# Films that contain antimony: work function, surface energy and mean nearest-neighbour distance

The table below lists the work function, surface energy and mean nearest-neighbour distance of 13 films that contain antimony, all calculated with LDA in CP2K.

| crystal | crystal structure | film | work function (eV) | surface energy (J/m²) | mean nearest-neighbour distance (Å) |
|---|---|---|---|---|---|
| CoSbS(010) | Pmn2_1 | 9.7 Å | 4.449 | 1.569 | 2.26 |
| ScNi2Sb(110) | Heusler | 4.4 Å | 3.801 | 1.411 | 2.47 |
| NiSb2(010) | Pnnm | 9.6 Å | 4.759 | 1.024 | 2.47 |
| NiSb(10-10) | NiAs type | 13.6 Å | 4.691 | 1.091 | 2.51 |
| NiCuSb2(10-10) | P-3m1 | 14.0 Å | 4.664 | 0.913 | 2.51 |
| AlIn2SbP2(010) | Imm2 | 6.4 Å | 4.784 | 0.795 | 2.51 |
| Ni3Sn2Sb2(001) | C2/m | 15.3 Å | 4.596 | 0.949 | 2.53 |
| ZrGeSb(101) | P4/nmm | 3.5 Å | 4.490 | 1.382 | 2.64 |
| HgGeSb2(11-20) | R3m | 6.7 Å | 4.897 | 0.390 | 2.64 |
| GeSb2Te2Se2(10-11) | R-3m | 7.1 Å | 4.816 | 0.404 | 2.65 |
| AlSb(110) | Cmcm | 16.7 Å | 4.826 | 0.514 | 2.72 |
| GeSb(001) | rock salt | 11.4 Å | 4.840 | 0.453 | 2.72 |
| GeSb2Te4(10-11) | R-3m | 7.6 Å | 4.817 | 0.422 | 2.81 |

The largest mean nearest-neighbour distance in the table belongs to GeSb2Te4(10-11) (2.81 Å), the smallest to CoSbS(010) (2.26 Å). Crystals with a higher surface energy tend to have a smaller mean nearest-neighbour distance, though the rule is not without exceptions. ZrGeSb(101) is an exception: its surface energy is higher than that of NiCuSb2(10-10) (1.382 J/m² against 0.913 J/m²), yet its mean nearest-neighbour distance is larger, 2.64 Å against 2.51 Å.